### Calculated volume per atom, effective hole mass and lattice parameter b for crystals of space group Pm

For 6 crystals of space group Pm, the volume per atom, effective hole mass and lattice parameter b were calculated with r2SCAN+rVV10 using VASP 6.6.1. The values are given below.

```
crystal,volume per atom (Å³),hole mass (mₑ),b (Å)
Pb4TeSe2S,30.206,0.197,4.373
GeSn3Se4,26.329,0.290,4.043
Ge3PbS4,22.099,1.212,3.731
W2TeSe2S,21.291,0.891,3.328
WMo3TeSe3S4,20.099,0.940,3.268
WMo3Se3S5,19.143,0.823,3.224
```

Ranking by lattice parameter b and ranking by volume per atom give the same sequence for every crystal in the table. The smallest volume per atom is obtained for WMo3Se3S5 (19.143 Å³) and the largest volume per atom for Pb4TeSe2S (30.206 Å³). The 3 crystals that contain tungsten have a mean volume per atom of 20.178 Å³. For the remaining crystals it is 26.211 Å³.